The following table contains calculated values: the maximum zone-centre phonon frequency without LO shift and longitudinal speed of sound of 8 crystals that contain aluminium, obtained with MACE-MPA-0 in MACE.

```
crystal,structure,"max. phonon at Γ, no LO shift (cm⁻¹)",longitudinal speed of sound (km/s)
NaLiAl2O4,C222_1,839.59,7.51
Ba2NbAlO6,Fm-3m,731.10,6.74
ScAlCu2O4,P2/m,691.40,6.95
LuAl2N3,Immm,665.85,7.37
Al8As4P3N,R3m,450.19,6.47
AlGa4As5,Cm,331.94,4.87
TiTaAl2,Pmmm,297.23,5.87
Al2In5Sb7,R3m,285.36,3.62
```

Of the crystals listed, NaLiAl2O4 has the highest longitudinal speed of sound, 7.51 km/s, and Al2In5Sb7 the lowest, 3.62 km/s. As the longitudinal speed of sound increases, the maximum zone-centre phonon frequency without LO shift mostly increases too. Not every pair follows this pattern. For LuAl2N3 the longitudinal speed of sound is 7.37 km/s and for Ba2NbAlO6 it is 6.74 km/s, so LuAl2N3 has the higher longitudinal speed of sound, yet the maximum zone-centre phonon frequency without LO shift of LuAl2N3, 665.85 cm⁻¹, is lower than the 731.10 cm⁻¹ of Ba2NbAlO6. For the 3 crystals that contain oxygen, the longitudinal speed of sound averages 7.07 km/s, against 5.64 km/s for the other crystals.